### Films with (11-20) faces: band gap and surface energy

This page collects the calculated band gap and surface energy of 12 films with (11-20) faces, obtained with PBE in Quantum ESPRESSO 7.5.

\begin{tabular}{lrrrr}
\hline
crystal & crystal structure & film & band gap (eV) & surface energy (J/m²) \\
\hline
CoPtO2(11-20) & R-3m & 4.3 Å & 0.00 & 1.628 \\
TiTaAlC(11-20) & R3m & 4.6 Å & 0.00 & 2.474 \\
FePd(11-20) & R-3m & 9.5 Å & 0.00 & 1.644 \\
LaScH4(11-20) & R-3m & 5.5 Å & 0.00 & 0.788 \\
LaY(11-20) & P3m1 & 5.5 Å & 0.00 & 0.934 \\
CoPd(11-20) & R-3m & 4.0 Å & 0.00 & 1.776 \\
InCuO2(11-20) & R-3m & 5.0 Å & 0.35 & 0.856 \\
GaIn4Sb3As2(11-20) & R3m & 9.0 Å & 0.66 & 0.302 \\
CdSnSbP(11-20) & R3m & 4.4 Å & 0.93 & 0.356 \\
ZnCdHgS3(11-20) & P3m1 & 6.1 Å & 1.55 & 0.287 \\
AlAs(11-20) & wurtzite & 8.1 Å & 1.74 & 0.637 \\
AlGaAsN(11-20) & R3m & 3.6 Å & 2.03 & 0.160 \\
\hline
\end{tabular}

Crystals with a larger band gap mostly have a lower surface energy. AlAs(11-20) and GaIn4Sb3As2(11-20) are an exception. With 1.74 eV against 0.66 eV, AlAs(11-20) has the larger band gap, yet its surface energy of 0.637 J/m² is higher than the 0.302 J/m² of GaIn4Sb3As2(11-20).